The layer spacing, mean nearest-neighbour distance and interlayer binding energy of 7 sheets that contain sulfur were calculated with SevenNet-l3i5+D3(BJ) in SevenNet 0.13.0, and the results are collected in the following table.

```
crystal                          form  layer spacing (Å)  mean nearest-neighbour distance (Å)  binding energy of the two layers (J/m²)
Al2SeS            parallel, Se over S              8.530                                 2.39                                   0.1458
InS      turned 180°, S over a hollow              8.238                                 2.53                                   0.2521
Ga2SeS           parallel, Se over Ga              7.854                                 2.41                                   0.2963
SnS2            turned 180°, S over S              6.550                                 2.58                                   0.2072
WS2                parallel, S over S              6.481                                 2.41                                   0.4001
MoSeS    turned 180°, S over a hollow              6.089                                 2.45                                   0.5347
GeSeS         turned 180°, Se over Se              5.707                                 2.48                                   0.3402
```

The highest interlayer binding energy in the table belongs to MoSeS (0.5347 J/m²), the lowest interlayer binding energy to Al2SeS (0.1458 J/m²). A larger layer spacing is, for most entries, accompanied by a lower interlayer binding energy.

The trend does not hold for InS and SnS2. Although the layer spacing of InS, 8.238 Å, is larger than that of SnS2, 6.550 Å, the interlayer binding energy of InS (0.2521 J/m²) is higher than that of SnS2 (0.2072 J/m²). SnS2 and WS2 have nearly the same layer spacing (6.550 Å and 6.481 Å) but clearly different interlayer binding energies (0.2072 J/m² and 0.4001 J/m²).